### Table of maximum shift of a host atom and density of states near the Fermi level for germanium interstitials

Calculations with PBEsol in VASP 6.6.1 gave the maximum shift of a host atom and density of states near the Fermi level of 6 germanium interstitials, which are collected in this table.

\begin{tabular}{lrrrr}
\hline
crystal & crystal structure & defect & max. shift of a host atom (Å) & DOS within 0.4 eV of the Fermi level (states/eV per atom) \\
\hline
Si4GeC3 & P-43m & Ge interstitial, cell of 33 atoms & 1.73 & 0.1 \\
SnGeSiC & R3m & Ge interstitial, cell of 29 atoms & 0.85 & 0.1 \\
SiGe3Sn2 & P3m1 & Ge interstitial, cell of 25 atoms & 1.85 & 0.2 \\
TiGeSb & P4/nmm & Ge interstitial, cell of 25 atoms & 0.54 & 0.4 \\
Hf2Ge & I4/mcm & Ge interstitial, cell of 25 atoms & 0.62 & 0.5 \\
Ti5Ge3 & P6\_3/mcm & Ge interstitial, cell of 33 atoms & 0.16 & 0.7 \\
\hline
\end{tabular}

The calculated maximum shift of a host atom was largest for the Ge interstitial in SiGe3Sn2 (1.85 Å) and smallest for the Ge interstitial in Ti5Ge3 (0.16 Å). In most cases, a higher density of states near the Fermi level went with a smaller maximum shift of a host atom.

The tendency did not hold for the Ge interstitial in SiGe3Sn2 and the Ge interstitial in SnGeSiC. The Ge interstitial in SiGe3Sn2 had a density of states near the Fermi level of 0.2 states/eV per atom and a maximum shift of a host atom of 1.85 Å, while the Ge interstitial in SnGeSiC had 0.1 states/eV per atom and 0.85 Å, so the higher density of states near the Fermi level came with the larger maximum shift of a host atom. Averaged over the 3 crystals that contain silicon, the maximum shift of a host atom was 1.48 Å. For the rest it was 0.44 Å.